The density of states near the Fermi level and lattice parameter a of crystals with the fluorite structure

The following table lists 8 crystals with the fluorite structure together with their density of states near the Fermi level and lattice parameter a, values that were obtained from AM05 calculations carried out in SIESTA 5.4.2.

```
crystal  DOS within 0.2 eV of the Fermi level (states/eV per atom)  a (Å)
HfSi2                                                        0.739   6.17
NiSi2                                                        0.289   5.39
NbAl2                                                        1.081   6.19
WSi2                                                         0.750   5.83
RuSi2                                                        0.730   5.63
TaAl2                                                        1.039   6.19
CoSi2                                                        0.341   5.32
NiW2                                                         1.244   5.70
```

In most cases, a crystal whose density of states near the Fermi level is higher than that of another also has the larger lattice parameter a of the two, though some pairs depart from this pattern. The comparison between NiW2 and HfSi2 does not fit this picture. The density of states near the Fermi level of NiW2 is 1.244 states/eV per atom, higher than the 0.739 states/eV per atom of HfSi2, but the lattice parameter a of NiW2 is smaller, at 5.70 Å compared with 6.17 Å. The mean lattice parameter a is 5.67 Å among the 5 crystals that contain silicon and 6.03 Å among those that do not.